The table lists 8 crystals of space group C2/m with their bulk modulus, longitudinal speed of sound and minimum optical phonon frequency. All values come from SevenNet-0 calculations run in SevenNet.

| crystal | bulk modulus (GPa) | longitudinal speed of sound (km/s) | min. optical phonon at Γ (cm⁻¹) |
|---|---|---|---|
| Sn2Te2SeS | 21.4 | 2.4 | 18.63 |
| NiBi2 | 49.6 | 2.4 | 40.30 |
| In2Pd3Bi2 | 79.2 | 3.1 | 42.88 |
| LuGaAg2O4 | 122.4 | 4.7 | 61.32 |
| NiCu2Pt | 193.5 | 4.6 | 96.17 |
| YSc6InN8 | 194.4 | 8.1 | 125.03 |
| Hf2TiWC4 | 256.6 | 5.9 | 89.65 |
| ZrNbW2C4 | 311.3 | 6.1 | 40.40 |

The bulk modulus and the longitudinal speed of sound tend to move together. A higher bulk modulus usually comes with a higher longitudinal speed of sound. There can be exceptions. NiCu2Pt and LuGaAg2O4 break the pattern. The bulk modulus of NiCu2Pt is higher: 193.5 GPa against 122.4 GPa. But its longitudinal speed of sound is lower: 4.6 km/s against 4.7 km/s. Compare NiCu2Pt and YSc6InN8. Their bulk modulus is nearly the same, 193.5 GPa and 194.4 GPa. Their longitudinal speed of sound is clearly different, 4.6 km/s and 8.1 km/s.